Calculated density and volume per atom for crystals of space group R-3m

None of the values in this table are measured. The density and volume per atom of these 10 crystals of space group R-3m come from LDA calculations carried out in CP2K. Unlike the other columns, the mean atomic mass needs no calculation, since the formula alone fixes it. The volumes here come from LDA, which usually gives values slightly smaller than measured. The densities are correspondingly slightly too high.

```
crystal    mean atomic mass (u)  density (g/cm³)  volume per atom (Å³)
In2Bi2Te3                   147            7.986                  30.6
Ga3Sn5                      100            7.166                  23.3
Co3Ge2S2                     55            7.088                  12.9
Ge2TeSe                      88            6.305                  23.2
Ga2Se3                       75            6.104                  20.5
GaAlN2                       31            5.971                   8.7
CuScO2                       35            4.773                  12.2
IN2O                         43            4.735                  15.0
AlAs                         51            3.659                  23.1
RbScS2                       49            3.562                  22.7
```

You will see that density and mean atomic mass tend to rise together: where the density is higher, the mean atomic mass is mostly higher as well. GaAlN2 and AlAs run against this: GaAlN2 has the higher density (5.971 g/cm³ against 3.659 g/cm³), yet its mean atomic mass is lower (31 u against 51 u). The comparison of AlAs and GaAlN2 shows that mass alone does not set the density. AlAs has the heavier atoms, yet its volume per atom of 23.1 Å³ exceeds the 8.7 Å³ of GaAlN2 by enough to make AlAs the less dense crystal. Look also at CuScO2 and RbScS2. The density is higher for CuScO2, with 4.773 g/cm³ against 3.562 g/cm³ for RbScS2. The mean atomic mass of CuScO2, however, is lower: 35 u for CuScO2 against 49 u for RbScS2. Why is RbScS2 less dense than CuScO2 when its atoms are heavier? Its atoms occupy more space (22.7 Å³ against 12.2 Å³ per atom). With density given by mean atomic mass over volume per atom, this difference in volume decides the comparison. The density runs from 3.562 g/cm³ for RbScS2 up to 7.986 g/cm³ for In2Bi2Te3.